Values of band gaps for crystals of space group Pm that contain oxygen

The table lists the band gaps of 8 crystals of space group Pm that contain oxygen, calculated with PBEsol in Quantum ESPRESSO 7.5. Only the mean atomic mass is taken directly from the formula.

```
crystal    mean atomic mass (u)  band gap (eV)
TiNb2WO8                  45.46          0.000
In3Ag5O4                  78.98          0.000
Mg2ZnCuO4                 30.19          0.000
Ca2TeSeO6                 38.27          1.869
Sr2TeSeO6                 47.78          2.611
HfTi3O8                   37.51          2.951
Ba2TeSeO6                 57.72          3.075
ZrHfSi2O8                 37.82          4.282
```

No clear relation between mean atomic mass and band gap emerges from the table. Along the series Ca2TeSeO6 1.869 eV, Sr2TeSeO6 2.611 eV, Ba2TeSeO6 3.075 eV, in which one element moves down its group, the band gap rises at every step.